# Calculated volume per atom and density for crystals of space group C2/m

Here you will find 8 crystals of space group C2/m together with their volume per atom and density. Every value comes from a PBE calculation run in VASP.

```
crystal     volume per atom (Å³)  density (g/cm³)
PdBi2                     26.205            11.08
Ta2As3P                   17.815             9.60
Zr4V4ReW3                 17.478            10.34
Co2NiSn2S2                16.139             7.03
W3MoSi6Ge2                14.091             9.44
HfTiC2                    11.432             9.09
FeNi                      11.355             8.38
ZrMo2N3                   10.763             8.36
```

The largest volume per atom in this set belongs to PdBi2 (26.205 Å³). The smallest belongs to ZrMo2N3 (10.763 Å³). Crystals with a higher density tend to have a larger volume per atom as well, though not in every case. One exception is HfTiC2. Its density is higher than that of Co2NiSn2S2 (9.09 g/cm³ against 7.03 g/cm³), yet its volume per atom is smaller (11.432 Å³ against 16.139 Å³). In this workflow, density is computed as mean atomic mass over volume per atom. A factor of 1.6605 converts u/Å³ into g/cm³.